### Calculated maximum atomic spin moment, volume per atom and formation energy of crystals of space group C2/m

We calculated the maximum atomic spin moment, volume per atom and formation energy of 14 crystals of space group C2/m with PBE+U, using VASP 6.6.1. The values are collected below.

```
crystal       max. spin moment of an atom (μB)  volume per atom (Å³)  formation energy (eV/atom)
SrZrV2O8                                   0.0                 16.23                       −3.02
KNaMnF5                                    3.8                 15.54                       −2.94
Rb2Nb4Cr2O13                               3.7                 15.32                       −2.74
RbFeCoF6                                   4.4                 16.15                       −2.69
Rb2Fe3AgF12                                4.4                 16.74                       −2.63
Ba2NiAs2O8                                 1.8                 17.92                       −2.31
ScV4Cu3O12                                 1.3                 10.07                       −2.13
K2FeS2O6                                   3.8                 14.56                       −1.92
Ba2Cd3Fe7O14                               4.3                 14.21                       −1.64
MnCr3Ag4O8                                 3.9                 12.70                       −1.62
V3CoAg4O8                                  2.7                 12.89                       −1.59
Mn6Ag3O13                                  3.8                 11.52                       −1.45
CrFe3Ag3O8                                 4.2                 13.36                       −1.35
NaTlCo2O4                                  2.7                 11.63                       −1.24
```

Of all entries, Ba2NiAs2O8 reaches the largest volume per atom with 17.92 Å³, while ScV4Cu3O12 stays at 10.07 Å³, the smallest value listed. There is a general tendency for the volume per atom to be smaller in crystals where the formation energy is higher. CrFe3Ag3O8 goes against this tendency. Its formation energy is higher than that of ScV4Cu3O12 (−1.35 eV/atom against −2.13 eV/atom), yet its volume per atom is larger (13.36 Å³ against 10.07 Å³). The 3 crystals that contain fluorine have a mean volume per atom of 16.14 Å³, the others one of 13.67 Å³.